For 14 crystals of space group P3m1, we calculated the minimum optical phonon frequency and elastic constant C33 with MACE-MPA-0, using MACE. The results are collected in the table. The mean atomic mass follows from the formula of each crystal, so it is not a calculated result.

| crystal | min. optical phonon at Γ (cm⁻¹) | C33 (GPa) | mean atomic mass (u) |
|---|---|---|---|
| CdPbTeSe | 15.67 | 45.7 | 131.55 |
| SrZnAl2As | 54.75 | 65.0 | 56.38 |
| MnFe2PtGe2 | 44.36 | 80.8 | 84.49 |
| YGaAs2 | 34.22 | 104.8 | 77.12 |
| MgZn2GeO4 | 26.86 | 128.0 | 36.46 |
| LaYO3 | 106.79 | 138.8 | 55.16 |
| Pt7SiGe | 43.62 | 145.6 | 162.92 |
| ZnCd2HgO4 | 20.80 | 161.6 | 69.35 |
| MgHgO2 | 40.99 | 192.9 | 64.22 |
| BaSrVSnO6 | -123.43 | 222.5 | 49.06 |
| HfTa3C2O2 | 42.01 | 288.6 | 97.17 |
| Ni2Ir5Si2Ge2 | 35.90 | 301.5 | 116.36 |
| CuRu | 44.97 | 302.2 | 82.31 |
| Nb6WC2N5 | 48.28 | 609.6 | 59.67 |

If you sort the crystals by elastic constant C33, the minimum optical phonon frequency column shows no clear pattern. The elastic constant C33 ranges from 45.7 GPa for CdPbTeSe to 609.6 GPa for Nb6WC2N5. The table writes imaginary phonon frequencies as negative numbers. Any such entry tells us that this form of the structure is not stable.